In this table you will find 11 crystals that contain nickel. I computed their Young's modulus, elastic constant C12, elastic constant C44 and elastic constant C11 with MACE-MPA-0, running MACE 0.3.16.

| crystal | structure | Young's modulus (GPa) | C12 (GPa) | C44 (GPa) | C11 (GPa) |
|---|---|---|---|---|---|
| TiNi | CsCl type | 61 | 134.70 | 46.2 | 146.7 |
| Al4Ni3Cu3Ag2 | P3m1 | 78 | 102.78 | 33.7 | 221.4 |
| MgInNi2 | Heusler | 113 | 94.47 | 75.5 | 130.1 |
| LuNiPtSi2 | I4mm | 115 | 120.16 | 59.5 | 191.8 |
| CoNiMoSi6 | I4mm | 161 | 128.30 | 103.1 | 189.5 |
| Ni6PbSb | P4/mmm | 177 | 115.78 | 78.3 | 224.2 |
| Fe3Ni4Pt | P4/mmm | 232 | 93.47 | 121.5 | 341.7 |
| Ni7Pd | Fm-3m | 240 | 169.69 | 129.1 | 280.6 |
| Mn6NiIr | P-6m2 | 250 | 96.99 | 70.7 | 337.5 |
| MnCo4Ni3 | P-4m2 | 254 | 129.44 | 135.4 | 259.6 |
| CoNi6Pt | P4/mmm | 261 | 179.99 | 130.7 | 309.5 |

I find the highest Young's modulus for CoNi6Pt, at 261 GPa, and the lowest for TiNi, at 61 GPa. Where the elastic constant C44 is higher, the Young's modulus is mostly higher as well. Not every pair fits. For CoNiMoSi6 and Mn6NiIr the elastic constant C44 is 103.1 GPa and 70.7 GPa, the Young's modulus 161 GPa and 250 GPa, so CoNiMoSi6 has the lower Young's modulus in spite of its higher elastic constant C44. The 3 crystals that contain cobalt have a mean Young's modulus of 225 GPa, the others one of 158 GPa.